Below: mean nearest-neighbour distance, maximum zone-centre phonon frequency without LO shift and minimum optical phonon frequency for 13 crystals that contain nitrogen, as calculated with r2SCAN in the unnamed plane-wave code.

```
crystal,mean nearest-neighbour distance (Å),"max. phonon at Γ, no LO shift (cm⁻¹)",min. optical phonon at Γ (cm⁻¹)
ZrHf2C2N (P-3m1),2.2874,645.90,99
In2PN (Pmn2_1),2.2649,508.65,50
AcN (wurtzite),2.5432,390.16,65
Ti3SiN2 (Amm2),2.0957,675.18,122
ZrTi2N3 (P-3m1),2.1613,582.27,165
In2PN (P3m1),2.2738,496.71,62
ScAlN2 (P-6m2),2.0348,674.47,-136
Hf2TiCN2 (P-3m1),2.2252,638.92,116
HfV3N4 (P4/mmm),2.0270,658.28,-140
TaMo3N4 (P-6m2),2.1709,627.57,124
ZrHfN (Cmmm),2.2431,554.24,29
TaN (wurtzite),1.9615,660.17,87
ZrTaNb2N4 (P-6m2),2.2074,656.68,99
```

Crystals with a higher maximum zone-centre phonon frequency without LO shift mostly had a smaller mean nearest-neighbour distance. ZrHf2C2N and ZrTi2N3 were one exception. Although ZrHf2C2N had the higher maximum zone-centre phonon frequency without LO shift (645.90 cm⁻¹, against 582.27 cm⁻¹ for ZrTi2N3), its mean nearest-neighbour distance of 2.2874 Å was larger than the 2.1613 Å of ZrTi2N3. Ti3SiN2 and HfV3N4 also went against the trend. Ti3SiN2 had the higher maximum zone-centre phonon frequency without LO shift of the two (675.18 cm⁻¹ against 658.28 cm⁻¹), but its mean nearest-neighbour distance was larger, at 2.0957 Å against 2.0270 Å for HfV3N4. Of the crystals in the table, AcN had the largest mean nearest-neighbour distance (2.5432 Å) and TaN the smallest mean nearest-neighbour distance (1.9615 Å).

Imaginary phonon frequencies were entered in the table as negative numbers. Any such entry showed that the structure was not stable in this form. Some of these crystals exist only on paper. Calculations of this kind gave no indication whether all of them can be made.